**Results for crystals of three elements: Fermi velocities**

The following table contains calculated Fermi velocities for 10 crystals of three elements. The calculations were done with PBEsol in VASP 6.6.1. Unlike the other columns, the mean atomic mass was not calculated but obtained from the formula.

| crystal | mean atomic mass (u) | mean Fermi velocity (×10⁵ m/s) |
|---|---|---|
| Ag2AuSn (F-43m) | 133 | 10.26 |
| RuWGe2 (Heusler) | 108 | 3.54 |
| LaPd2Si (R-3m) | 95 | 5.75 |
| TiWGe2 (Pmm2) | 94 | 5.77 |
| TaAgP2 (R-3m) | 88 | 3.97 |
| CoNiRu2 (Pmmm) | 80 | 3.59 |
| CoNiSe2 (R-3m) | 69 | 1.99 |
| TaCrC2 (P4/mmm) | 64 | 3.10 |
| GaAgO2 (R3m) | 52 | 1.31 |
| Co2NF (C2/m) | 38 | 1.94 |

- Of the crystals in the table, Ag2AuSn has the highest Fermi velocity (10.26 ×10⁵ m/s) and GaAgO2 the lowest (1.31 ×10⁵ m/s).
- As a rule, though with some exceptions, I find a higher mean atomic mass for crystals whose Fermi velocity is higher.
- This does not hold for TiWGe2 and RuWGe2. Although the Fermi velocity of TiWGe2 is higher (5.77 ×10⁵ m/s compared with 3.54 ×10⁵ m/s), its mean atomic mass of 94 u is lower than the 108 u of RuWGe2.
- I find a mean Fermi velocity of 2.51 ×10⁵ m/s for the 3 crystals that contain cobalt, and 4.81 ×10⁵ m/s for the rest.